Here we have 11 films with (001) faces. Their electron affinity and band gap were computed with r2SCAN, using VASP 6.6.1. The crystal structures had been relaxed beforehand, using LDA.

| crystal | crystal structure | film | electron affinity (eV) | band gap (eV) |
|---|---|---|---|---|
| FeS2(001) | – | 8 Å, S at the surface | 4.237 | 0.894 |
| Sn2Pb3S5(001) | – | 15 Å, Sn at the surface | 3.862 | 0.727 |
| HfO2(001) | rutile | 6.4 Å | 1.833 | 4.902 |
| Ti3O5(001) | Cmcm | 4.9 Å | 3.604 | 1.213 |
| BaSrSnO4(001) | – | 13 Å, Sr at the surface | 1.265 | 3.511 |
| BaSnPbO4(001) | – | 13 Å, Pb at the surface | 2.431 | 2.833 |
| SrCa2S3(001) | – | 9 Å, Ca at the surface | 2.336 | 2.922 |
| AgTcO4(001) | I4_1/a | 11.1 Å | 5.723 | 1.246 |
| RbKF2(001) | – | 11 Å, K at the surface | 0.353 | 6.107 |
| Fe3Te2S4(001) | – | 8 Å, Te at the surface | 4.211 | 0.380 |
| SrS(001) | rock salt | 8.9 Å | 1.798 | 2.878 |

For most of these crystals, a larger electron affinity goes along with a smaller band gap. The tendency does not hold for AgTcO4(001) and Sn2Pb3S5(001). The electron affinity is 5.723 eV for AgTcO4(001) and 3.862 eV for Sn2Pb3S5(001), while the band gap is 1.246 eV and 0.727 eV respectively, so the band gap of AgTcO4(001) is larger. A mean band gap of 1.560 eV holds for the 5 crystals that contain sulfur, while the rest average 3.302 eV. The largest band gap in the table belongs to RbKF2(001) (6.107 eV), the smallest to Fe3Te2S4(001) (0.380 eV).